The table lists the defect formation energy, outward shift of the neighbours and maximum shift of a host atom of 15 barium vacancies, calculated with PET-MAD-S 1.6 in UPET.

```json
[
  {"crystal": "Ba2ScPbO6", "crystal structure": "Fm-3m", "defect": "Ba vacancy, cell of 29 atoms", "defect formation energy (eV)": 10.452, "mean outward shift of neighbours (Å)": 0.09, "max. shift of a host atom (Å)": 0.1},
  {"crystal": "BaCaAu2Sb2", "crystal structure": "P-3m1", "defect": "Ba vacancy, cell of 23 atoms", "defect formation energy (eV)": 3.988, "mean outward shift of neighbours (Å)": -0.01, "max. shift of a host atom (Å)": 0.0},
  {"crystal": "BaMoO3", "crystal structure": "cubic perovskite", "defect": "Ba vacancy, cell of 34 atoms", "defect formation energy (eV)": 3.984, "mean outward shift of neighbours (Å)": 0.02, "max. shift of a host atom (Å)": 0.1},
  {"crystal": "BaAu2", "crystal structure": "P6/mmm", "defect": "Ba vacancy, cell of 35 atoms", "defect formation energy (eV)": 3.816, "mean outward shift of neighbours (Å)": 0.00, "max. shift of a host atom (Å)": 0.1},
  {"crystal": "BaCuAs", "crystal structure": "P6_3/mmc", "defect": "Ba vacancy, cell of 23 atoms", "defect formation energy (eV)": 3.810, "mean outward shift of neighbours (Å)": -0.03, "max. shift of a host atom (Å)": 0.1},
  {"crystal": "Ba2TiNbO6", "crystal structure": "P4/mmm", "defect": "Ba vacancy, cell of 29 atoms", "defect formation energy (eV)": 3.766, "mean outward shift of neighbours (Å)": 0.04, "max. shift of a host atom (Å)": 0.2},
  {"crystal": "BaRu2As2", "crystal structure": "I4/mmm", "defect": "Ba vacancy, cell of 24 atoms", "defect formation energy (eV)": 3.478, "mean outward shift of neighbours (Å)": -0.01, "max. shift of a host atom (Å)": 0.1},
  {"crystal": "BaAl4", "crystal structure": "I4/mmm", "defect": "Ba vacancy, cell of 24 atoms", "defect formation energy (eV)": 3.334, "mean outward shift of neighbours (Å)": -0.03, "max. shift of a host atom (Å)": 0.0},
  {"crystal": "BaNbO3", "crystal structure": "cubic perovskite", "defect": "Ba vacancy, cell of 39 atoms", "defect formation energy (eV)": 2.876, "mean outward shift of neighbours (Å)": 0.05, "max. shift of a host atom (Å)": 0.0},
  {"crystal": "BaSrAl2As2", "crystal structure": "Pm", "defect": "Ba vacancy, cell of 23 atoms", "defect formation energy (eV)": 2.713, "mean outward shift of neighbours (Å)": -0.01, "max. shift of a host atom (Å)": 0.3},
  {"crystal": "BaAlGe", "crystal structure": "P-6m2", "defect": "Ba vacancy, cell of 23 atoms", "defect formation energy (eV)": 2.674, "mean outward shift of neighbours (Å)": 0.01, "max. shift of a host atom (Å)": 0.1},
  {"crystal": "BaRh2As2", "crystal structure": "I4/mmm", "defect": "Ba vacancy, cell of 24 atoms", "defect formation energy (eV)": 2.651, "mean outward shift of neighbours (Å)": -0.02, "max. shift of a host atom (Å)": 0.2},
  {"crystal": "Ba2SiGe", "crystal structure": "Amm2", "defect": "Ba vacancy (next to 8 Ba, 4 Ge and 3 Si), cell of 27 atoms", "defect formation energy (eV)": 2.143, "mean outward shift of neighbours (Å)": -0.03, "max. shift of a host atom (Å)": 0.2},
  {"crystal": "Ba3Au2", "crystal structure": "R-3", "defect": "Ba vacancy (4-fold site), cell of 29 atoms", "defect formation energy (eV)": 1.540, "mean outward shift of neighbours (Å)": 0.32, "max. shift of a host atom (Å)": 0.5},
  {"crystal": "BaHg", "crystal structure": "CsCl type", "defect": "Ba vacancy, cell of 31 atoms", "defect formation energy (eV)": 0.834, "mean outward shift of neighbours (Å)": 0.09, "max. shift of a host atom (Å)": 0.1}
]
```

Averaged over the 3 crystals that contain gold, the outward shift of the neighbours was 0.10 Å. For the remaining crystals the mean was 0.01 Å. No clear relation between outward shift of the neighbours and maximum shift of a host atom was seen in this table. The defects were neutral, and their energies were for atoms exchanged with the pure elements.